Crystals that contain gallium and their minimum direct gaps

We calculate the minimum direct gaps of 20 crystals that contain gallium with WC in PySCF, and the following table reports the results. All structures enter these calculations after a prior relaxation with PBEsol. The formula of each crystal fixes its mean atomic mass, so this column is not a computed result.

```
crystal       structure  minimum direct gap (eV)  mean atomic mass (u)
GaInCu2O4         P-3m1                    0.995                    47
ScGaN2            P-4m2                    2.728                    36
GaInS2           Pmn2_1                    1.602                    62
GaInSe2          Pmn2_1                    1.018                    86
AlGaCu2O4         P-3m1                    2.155                    36
GaAl3N4              Pm                    3.510                    26
AlGa7N8           P-4m2                    1.857                    39
GaP         zinc blende                    1.721                    50
GaAlP2            P-4m2                    1.567                    40
AlGaIn2N4         P-42m                    0.758                    48
AlGaIn2As4        P-42m                    0.189                    78
GaN            wurtzite                    1.802                    42
GaInN2             P3m1                    0.173                    53
GaAlN2             P3m1                    2.829                    31
AlGa7As8          P-4m2                    0.520                    70
GaAl3N4           P-43m                    3.333                    26
CaGaGeH            P3m1                    0.823                    46
LuGaO3             P3m1                    0.969                    59
Ga2B2PN3           P3m1                    0.794                    29
GaAl3As4             Pm                    1.080                    56
```

A larger minimum direct gap tends to go with a lower mean atomic mass in this table. GaP and Ga2B2PN3 depart from the trend. With a minimum direct gap of 1.721 eV, GaP exceeds Ga2B2PN3 (0.794 eV), yet the mean atomic mass of GaP, 50 u, is higher than that of Ga2B2PN3, 29 u. A mean minimum direct gap of 0.596 eV characterizes the 3 crystals that contain arsenic, compared with 1.684 eV for the others.